The band gaps of crystals that contain aluminium

Using VASP and the r2SCAN method, we computed the band gaps for 6 crystals that contain aluminium, and the table gathers them in one place. The atomic positions and cell shapes come from an earlier relaxation with rev-vdW-DF2, a different method from the one used for the values themselves. One column is different in kind: the mean atomic mass is simply worked out from the formula of each crystal. A calculation of this sort does not reveal whether all of these crystals can be synthesised. Several may exist only on paper.

| crystal | structure | mean atomic mass (u) | band gap (eV) |
|---|---|---|---|
| AlB2N3 | C2/m | 15.10 | 3.405 |
| AlBN2 | P-62m | 16.45 | 3.093 |
| Cr3AlCl4O4 | Amm2 | 32.40 | 1.676 |
| Al2B4As3N3 | P3m1 | 30.33 | 0.000 |
| Al2B4P3N3 | P3m1 | 19.35 | 0.000 |
| Al2B4Sb3N3 | P3m1 | 42.04 | 0.000 |

There is a general tendency in the table for a larger band gap to go along with a lower mean atomic mass. The tendency does not hold everywhere. Compared with Al2B4P3N3, Cr3AlCl4O4 has a larger band gap (1.676 eV against 0.000 eV) but a higher mean atomic mass (32.40 u against 19.35 u).